# Crystals that contain nitrogen: minimum optical phonon frequency, elastic constant C12 and shear modulus

Listed here are 9 crystals that contain nitrogen with their minimum optical phonon frequency, elastic constant C12 and shear modulus. The values come from calculations with MACE-MPA-0, run in MACE 0.3.16.

```
crystal,structure,min. optical phonon at Γ (cm⁻¹),C12 (GPa),shear modulus (GPa)
YGaN2,P4/mmm,-250.9,66.60,87.16
Ba3PN,Pm-3m,-60.1,19.43,20.40
TiMoCN,R3m,56.0,225.91,102.22
Hf3CN2,P-3m1,63.7,168.42,163.78
Al4AsP2N,R3m,64.3,73.18,35.12
Zr4N3,R3m,74.0,106.57,70.80
ZrNbSiN,R3m,104.1,110.17,46.20
Zr3C2N,P-3m1,127.9,145.20,182.64
Sc4C3N,Pm-3m,144.5,91.37,77.09
```

Of the crystals listed, TiMoCN has the highest elastic constant C12, 225.91 GPa, and Ba3PN the lowest, 19.43 GPa. In most cases, a crystal whose elastic constant C12 is higher also has a higher shear modulus. Against the trend, ZrNbSiN combines a higher elastic constant C12 than YGaN2 (110.17 GPa versus 66.60 GPa) with a lower shear modulus (46.20 GPa versus 87.16 GPa). By convention, imaginary phonon frequencies are listed in the table as negative numbers. Any such value indicates that the structure is unstable in this form.